# Crystals of the CsCl type: lattice parameter a and density

The table lists lattice parameter a and density for 19 crystals of the CsCl type, calculated with LDA in VASP.

```json
[
  {"crystal": "AlCo", "a (Å)": 2.795, "density (g/cm³)": 6.53},
  {"crystal": "ZnNi", "a (Å)": 2.812, "density (g/cm³)": 9.26},
  {"crystal": "NaH", "a (Å)": 2.873, "density (g/cm³)": 1.68},
  {"crystal": "TiNi", "a (Å)": 2.939, "density (g/cm³)": 6.97},
  {"crystal": "AlRh", "a (Å)": 2.951, "density (g/cm³)": 8.39},
  {"crystal": "AlIr", "a (Å)": 2.974, "density (g/cm³)": 13.84},
  {"crystal": "ScIr", "a (Å)": 3.164, "density (g/cm³)": 12.43},
  {"crystal": "InRh", "a (Å)": 3.165, "density (g/cm³)": 11.40},
  {"crystal": "MoSb", "a (Å)": 3.267, "density (g/cm³)": 10.37},
  {"crystal": "HfGe", "a (Å)": 3.276, "density (g/cm³)": 11.87},
  {"crystal": "LiSc", "a (Å)": 3.392, "density (g/cm³)": 2.21},
  {"crystal": "LiPb", "a (Å)": 3.446, "density (g/cm³)": 8.69},
  {"crystal": "YZn", "a (Å)": 3.478, "density (g/cm³)": 6.09},
  {"crystal": "MgSc", "a (Å)": 3.507, "density (g/cm³)": 2.67},
  {"crystal": "CaSe", "a (Å)": 3.553, "density (g/cm³)": 4.41},
  {"crystal": "TlCl", "a (Å)": 3.696, "density (g/cm³)": 7.89},
  {"crystal": "YTl", "a (Å)": 3.708, "density (g/cm³)": 9.55},
  {"crystal": "KBr", "a (Å)": 3.835, "density (g/cm³)": 3.50},
  {"crystal": "CsBr", "a (Å)": 4.149, "density (g/cm³)": 4.95}
]
```

The data show no clear dependence of density on lattice parameter a. Lattice parameter a: maximum 4.149 Å (CsBr), minimum 2.795 Å (AlCo).

The mean lattice parameter a is 2.907 Å among the 3 crystals that contain aluminium and 3.391 Å among the others. The lattice parameter a of LiSc (3.392 Å) is close to that of LiPb (3.446 Å). Their densities differ clearly: 2.21 g/cm³ against 8.69 g/cm³.